# Table of density, formation energy and mean nearest-neighbour distance for crystals of space group Cmm2

This page collects calculated density, formation energy and mean nearest-neighbour distance for 12 crystals of space group Cmm2. The calculations used PET-OMat-S in UPET.

```
crystal      density (g/cm³)  formation energy (eV/atom)  mean nearest-neighbour distance (Å)
Si5C3                  2.918                      0.4548                                 1.82
Fe7NiB4                7.570                     -0.2916                                 2.14
TaCu3Se2S2             5.560                     -0.5777                                 2.36
Si7Ge                  2.548                      0.1015                                 2.37
Ca2MgHgI2N2            4.521                     -0.6767                                 2.38
Si5Ge3                 3.455                      0.0171                                 2.40
Fe8Co5Pd3              8.820                      0.0168                                 2.45
FeCo7                  8.945                      0.0062                                 2.47
Si5GePb2               5.115                      0.2878                                 2.49
MnW                   14.283                      0.1223                                 2.51
Mg3HgSe2S2             3.977                     -1.0299                                 2.53
Nb3W4Mo               13.664                     -0.0159                                 2.75
```

Sorting by density does not bring any clear order into the formation energy. Of all entries, Si5C3 has the highest formation energy, 0.4548 eV/atom. Mg3HgSe2S2 has the lowest one, -1.0299 eV/atom. The mean formation energy is 0.2153 eV/atom for the 4 crystals that contain silicon. It is -0.3058 eV/atom for all other entries.